# Lattice parameter a and formation energy across a set of crystals of space group Fm-3m

The table summarizes RPBE results from SIESTA for the lattice parameter a and formation energy of 18 crystals of space group Fm-3m. Not all of these crystals need be possible to make, and calculations of this kind cannot settle the question. Some exist only on paper.

```
crystal     a (Å)  formation energy (eV/atom)
Ba2HfTiO6    8.29                       -3.18
Ba2ZrSnO6    8.50                       -2.65
Ba2LaPO6     8.36                       -2.56
Ba2TiSnO6    8.30                       -2.52
Rb2CdHgF6    9.21                       -2.47
Cs2NaLaCl6  11.32                       -2.41
Cs2LiLaCl6  11.03                       -2.39
Cs2LaTlCl6  11.85                       -2.23
Cs2LaAgCl6  11.26                       -2.11
K2NbSbO6     8.14                       -1.87
Cs6TeSF2    11.88                       -1.83
Ba2SnPbO6    8.70                       -1.76
Cs2CdHgCl6  10.82                       -1.63
Rb2PtCl6    10.34                       -1.46
ZrNbCl6      9.93                       -1.45
TiNbCl6      9.72                       -1.37
Sr3In        8.75                       -0.25
La3In        8.24                       -0.14
```

- We find no consistent pattern linking the formation energy to the lattice parameter a in this table.
- Splitting the table helps here: the 5 crystals that contain barium average -2.53 eV/atom in formation energy, the remaining ones -1.66 eV/atom.
- The highest formation energy in the table belongs to La3In (-0.14 eV/atom), and the lowest to Ba2HfTiO6 (-3.18 eV/atom).